**Crystals that contain lanthanum: minimum direct gaps**

For 10 crystals that contain lanthanum, I give the minimum direct gaps below. These are calculated values, obtained with optB86b-vdW as implemented in VASP. All calculations start from structures relaxed with PBEsol. The mean atomic mass needs no calculation. It is fixed by the formula.

| crystal | structure | minimum direct gap (eV) | mean atomic mass (u) |
|---|---|---|---|
| LaScAl2O6 | I-42m | 3.1 | 33.4 |
| LaYAl2O6 | I-42m | 3.7 | 37.8 |
| LaAlO3 | cubic perovskite | 3.7 | 42.8 |
| La2ScAlO6 | P4/mmm | 3.0 | 44.6 |
| LaLuAl2O6 | I-42m | 3.9 | 46.4 |
| LaNbO4 | P-4m2 | 2.0 | 49.3 |
| KLaSn2O6 | P4/mmm | 2.2 | 51.1 |
| LaScAlBiO6 | Pm | 2.1 | 51.6 |
| LaYScBiO6 | Pm | 2.1 | 57.8 |
| LaScInBiO6 | Pm | 2.1 | 60.4 |

For minimum direct gap, the range runs from 2.0 eV for LaNbO4 up to 3.9 eV for LaLuAl2O6. As a rule, the minimum direct gap is smaller where the mean atomic mass is higher, with some exceptions. LaLuAl2O6 and LaScAl2O6 do not fit the tendency. With 46.4 u against 33.4 u, LaLuAl2O6 has the higher mean atomic mass, while its minimum direct gap of 3.9 eV is larger than the 3.1 eV of LaScAl2O6. The crystals that contain aluminium, 6 in number, average 3.2 eV in minimum direct gap, while the rest average 2.1 eV.